The density of states near the Fermi level and Fermi velocity in this table came from LDA calculations run in FLEUR, one for each of the 10 crystals that contain copper. The structures we used had already been relaxed with rev-vdW-DF2, a different method from the one used here.

```
crystal	structure	DOS within 0.2 eV of the Fermi level (states/eV per atom)	mean Fermi velocity (×10⁵ m/s)
CuBr2	CdI2 type	1.9	1.522
AlCuSe2	Amm2	0.2	8.487
CuAgSn2	P4mm	0.4	8.670
CuO	P4/nmm	0.5	4.766
CuO	wurtzite	1.2	2.233
ZnCuO2	P4mm	0.2	5.201
In2CuAg	P4mm	0.4	9.812
AlCuTe2	Amm2	0.2	8.723
CuCl2	R-3m	1.9	1.432
Cu2SeS	P4mm	0.7	4.042
```

There was a rough trend the other way round: a higher Fermi velocity tended to come with a lower density of states near the Fermi level. In2CuAg and AlCuSe2 were among the cases that broke the trend. With 9.812 ×10⁵ m/s, In2CuAg had a Fermi velocity that was higher than the 8.487 ×10⁵ m/s of AlCuSe2, and still its density of states near the Fermi level of 0.4 states/eV per atom was higher than the 0.2 states/eV per atom of AlCuSe2.